**Computed values of mean nearest-neighbour distance, surface energy and work function for films with (10-10) faces**

For each of 18 films with (10-10) faces, we calculated the mean nearest-neighbour distance, surface energy and work function with PBEsol, using the unnamed code, and the results are collected in the table below.

```
crystal	crystal structure	film	mean nearest-neighbour distance (Å)	surface energy (J/m²)	work function (eV)
Mo2C(10-10)	P-31m	9.0 Å	2.0504	3.455	4.51
Nb2N(10-10)	P-31m	9.1 Å	2.0929	3.007	3.85
ZrN(10-10)	NiAs type	8.2 Å	2.2229	2.369	3.43
ZnGa2Ni(10-10)	P-3m1	6.7 Å	2.3477	1.014	4.25
FeNi(10-10)	R-3m	4.3 Å	2.3729	2.641	4.73
Co(10-10)	hcp	10.6 Å	2.4126	2.699	4.85
NbS(10-10)	NiAs type	16.9 Å	2.4487	1.102	4.22
BaCu4As2(10-10)	R-3m	6.0 Å	2.4768	0.902	3.32
ScCuSi(10-10)	P-62m	21.9 Å	2.5323	2.042	3.19
Ir3W(10-10)	P6_3/mmc	4.8 Å	2.6288	3.299	5.07
Pd(10-10)	hcp	11.8 Å	2.6825	1.715	5.33
RhPb(10-10)	P6/mmm	11.4 Å	2.7286	1.247	4.18
Zn2Al7(10-10)	P-31m	16.9 Å	2.7418	1.040	4.12
Ti3Sn(10-10)	P6_3/mmc	5.1 Å	2.7454	1.721	4.43
PtTe(10-10)	NiAs type	11.0 Å	2.7582	0.508	4.65
AuSn(10-10)	NiAs type	11.3 Å	2.7877	0.718	4.34
CaLi2(10-10)	P6_3/mmc	10.6 Å	3.1705	0.547	2.85
CaMg2(10-10)	P6_3/mmc	10.8 Å	3.2057	0.707	3.15
```

At one end of the range is Mo2C(10-10), whose surface energy is highest in the table at 3.455 J/m², and at the other end is PtTe(10-10), whose surface energy is lowest, at 0.508 J/m². A higher surface energy and a smaller mean nearest-neighbour distance tend to go together in these crystals, even if not every crystal fits the pattern. Not every pair follows this pattern. Compare Ir3W(10-10) and ZnGa2Ni(10-10): Ir3W(10-10) has the higher surface energy, 3.299 J/m² to 1.014 J/m², and still its mean nearest-neighbour distance, 2.6288 Å, is larger than the 2.3477 Å of ZnGa2Ni(10-10).